This table contains 8 crystals that contain platinum. Their density of states near the Fermi level and Fermi velocity were not taken from experiment but calculated with RPBE in VASP.

| crystal | structure | DOS within 0.2 eV of the Fermi level (states/eV per atom) | mean Fermi velocity (×10⁵ m/s) |
|---|---|---|---|
| Pt2Si | I4/mmm | 0.26 | 10.4 |
| Ga2Pt | antifluorite | 0.44 | 9.4 |
| PtSi | CsCl type | 0.36 | 9.1 |
| PtGe | zinc blende | 0.45 | 8.9 |
| Al2PtIr | P4/mmm | 0.24 | 8.6 |
| PtIrSi2 | P4/mmm | 0.66 | 5.6 |
| PtWSi | half-Heusler | 1.25 | 2.7 |
| FeNi2Pt | P3m1 | 1.22 | 2.6 |

The highest Fermi velocity in the table is found for Pt2Si (10.4 ×10⁵ m/s), the lowest for FeNi2Pt (2.6 ×10⁵ m/s). A tendency is seen for the density of states near the Fermi level to be lower where the Fermi velocity is higher. Against this tendency, the density of states near the Fermi level of Ga2Pt (0.44 states/eV per atom) is higher than that of Al2PtIr (0.24 states/eV per atom), even though the Fermi velocity of Ga2Pt (9.4 ×10⁵ m/s) is higher than that of Al2PtIr (8.6 ×10⁵ m/s).